Table of bulk modulus and lattice parameter c for crystals of space group Pc

The values in this table are calculated bulk modulus and lattice parameter c for 9 crystals of space group Pc, obtained with SevenNet-l3i5 as implemented in SevenNet 0.13.0.

```
crystal    bulk modulus (GPa)  c (Å)
Li2AlGaO4               87.60   8.12
MgZnPI                  27.76   7.26
Na2CaZrS4               49.72   6.68
CaLi2ZrS4               51.64   6.50
ZrSnS4                  51.70   6.32
TiSnS4                  53.76   6.20
TiVO4                  188.92   5.49
Mg2SiGeN4              157.13   5.43
ZrWO4                  205.91   5.38
```

Across the table, the lattice parameter c tends to be smaller in crystals whose bulk modulus is higher. Li2AlGaO4 departs from this pattern relative to CaLi2ZrS4. Its bulk modulus is higher, 87.60 GPa against 51.64 GPa, while its lattice parameter c is larger, 8.12 Å against 6.50 Å. ZrWO4 has the highest bulk modulus, 205.91 GPa, while MgZnPI has the lowest, 27.76 GPa. Splitting the table gives a mean bulk modulus of 160.81 GPa for the 3 crystals that contain oxygen and 65.28 GPa for all others.